**Volume per atom and band gap of crystals of the CdI2 type**

Calculations with HSE06, run in VASP, supplied the volume per atom and band gap of the 6 crystals of the CdI2 type collected in the table below. The mean atomic mass does not come from the calculations at all but simply from the composition in the formula.

| crystal | mean atomic mass (u) | volume per atom (Å³) | band gap (eV) |
|---|---|---|---|
| ZrSe2 | 83.06 | 28.0 | 1.0 |
| BeBr2 | 56.27 | 21.4 | 5.4 |
| HfTe2 | 144.56 | 30.8 | 0.0 |
| BeI2 | 87.60 | 28.2 | 3.3 |
| SnSe2 | 92.22 | 26.3 | 1.4 |
| MnI2 | 102.91 | 34.1 | 3.5 |

There is a general trend linking the two properties. Crystals whose mean atomic mass is higher mostly have a volume per atom that is larger too. The comparison between HfTe2 and MnI2 breaks the pattern. The mean atomic mass is 144.56 u for HfTe2 and 102.91 u for MnI2, but the volume per atom of HfTe2, 30.8 Å³, is smaller than the 34.1 Å³ found for MnI2. At one end of the range stands MnI2, whose volume per atom of 34.1 Å³ is the largest here. At the other end is BeBr2, with 21.4 Å³.